The table lists the minimum direct gaps of 8 crystals that contain magnesium, calculated with PBE in Elk 10.4.9. The column of mean atomic mass is derived from the formula alone.

| crystal | structure | minimum direct gap (eV) | mean atomic mass (u) |
|---|---|---|---|
| Y2Mg3As4 | P-43m | 1.71 | 61 |
| Mg2AsBr | R-3m | 0.85 | 51 |
| CaMgF4 | Cmmm | 6.69 | 23 |
| MgZn3O4 | P-43m | 1.30 | 36 |
| MgO | rock salt | 4.50 | 20 |
| MgF2 | fluorite | 6.80 | 21 |
| MgZnO2 | P-4m2 | 1.91 | 30 |
| MgHgTeSe | R3m | 0.20 | 108 |

Mean atomic mass and minimum direct gap mostly run opposite: a higher mean atomic mass usually means a smaller minimum direct gap. An exception: the mean atomic mass of Y2Mg3As4 is higher than that of Mg2AsBr (61 u against 51 u), but its minimum direct gap is larger (1.71 eV against 0.85 eV). The largest minimum direct gap belongs to MgF2, at 6.80 eV. The smallest belongs to MgHgTeSe, at 0.20 eV.